**Ionisation energy, electron affinity and band gap in a set of single layers that contain sulfur**

The following table contains calculated values: the ionisation energy, electron affinity and band gap of 14 single layers that contain sulfur, obtained with r2SCAN+rVV10 in VASP 6.6.1. All structures were first relaxed with PBEsol, and the calculations were then performed on them.

```
crystal,ionisation energy (eV),electron affinity (eV),band gap (eV)
GaS,6.6,3.71,2.9
InS,6.0,3.63,2.4
B2CS,4.9,3.20,1.7
GeS,4.7,3.17,1.5
ZrHf2S6,6.7,5.20,1.5
TaReS4,5.9,4.44,1.4
ZrHfS4,6.7,5.24,1.4
ZrS3,6.2,4.82,1.4
ZrPtS4,6.3,4.90,1.4
ZrHfS6,6.2,4.81,1.4
CrPS4,6.1,4.84,1.3
CoPS4,6.0,4.90,1.1
BiSb3S6,6.0,5.07,0.9
ZrHf2Ti2S10,6.4,5.53,0.9
```

On the whole, the crystals with the larger band gap are those with the smaller electron affinity. Compare ZrHf2S6 with CrPS4. The band gap is larger for ZrHf2S6 (1.5 eV, against 1.3 eV), while the electron affinity of ZrHf2S6 is larger (5.20 eV, against 4.84 eV). Of the crystals in the table, 6 contain zirconium. Their mean electron affinity is 5.08 eV, and that of the others 4.12 eV.